**Results for crystals of space group P-43m that contain selenium: minimum direct gaps**

Values of minimum direct gaps were calculated for 7 crystals of space group P-43m that contain selenium using PBE in FLEUR and are tabulated here. The calculations use geometries relaxed earlier with PBEsol. The mean atomic mass is not a calculated result but follows directly from the formula.

| crystal | mean atomic mass (u) | minimum direct gap (eV) |
|---|---|---|
| HfTlCu3Se4 | 98.8 | 1.86 |
| Cd4Se3S | 89.8 | 0.72 |
| RbHfCu3Se4 | 85.6 | 1.37 |
| TaCu3Se4 | 85.9 | 2.00 |
| Mg4Se3S | 45.8 | 2.76 |
| Cd3HgSe4 | 106.7 | 0.20 |
| Be4TeSe3 | 50.1 | 2.01 |

In general, a higher mean atomic mass goes with a smaller minimum direct gap in this table. One exception is HfTlCu3Se4 compared with Cd4Se3S. Its mean atomic mass of 98.8 u exceeds the 89.8 u of Cd4Se3S, while its minimum direct gap of 1.86 eV is larger than the 0.72 eV of Cd4Se3S. The largest and smallest values of minimum direct gap are found for Mg4Se3S (2.76 eV) and Cd3HgSe4 (0.20 eV) respectively.